# Elastic constant C12, phonon-limited resistivity at 300 K and density of crystals of space group P4/mmm: calculated values

Calculated values of the elastic constant C12, phonon-limited resistivity at 300 K and density are reported here for 9 crystals of space group P4/mmm. All calculations were carried out in the unnamed code at the PBEsol level.

| crystal | C12 (GPa) | resistivity from phonons at 300 K (μΩ cm) | density (g/cm³) |
|---|---|---|---|
| NbAu3 | 145.25 | 12 | 16.71 |
| MgPt2W | 47.92 | 13 | 16.24 |
| AlRh2Mo | 101.67 | 9 | 9.96 |
| Ru2SiGe | 141.74 | 5 | 9.74 |
| NbAl2Ir | 161.76 | 20 | 9.36 |
| VWSi2Ge2 | 141.40 | 19 | 8.78 |
| BaNaTa2O6 | 172.12 | 13 | 7.94 |
| HfMoSi4 | 123.81 | 20 | 7.41 |
| KSrTi2O6 | 120.62 | 55 | 4.45 |

The lowest elastic constant C12 was calculated for MgPt2W and the highest for BaNaTa2O6, with values of 47.92 GPa and 172.12 GPa respectively. The density does not follow the elastic constant C12 in any clear way here.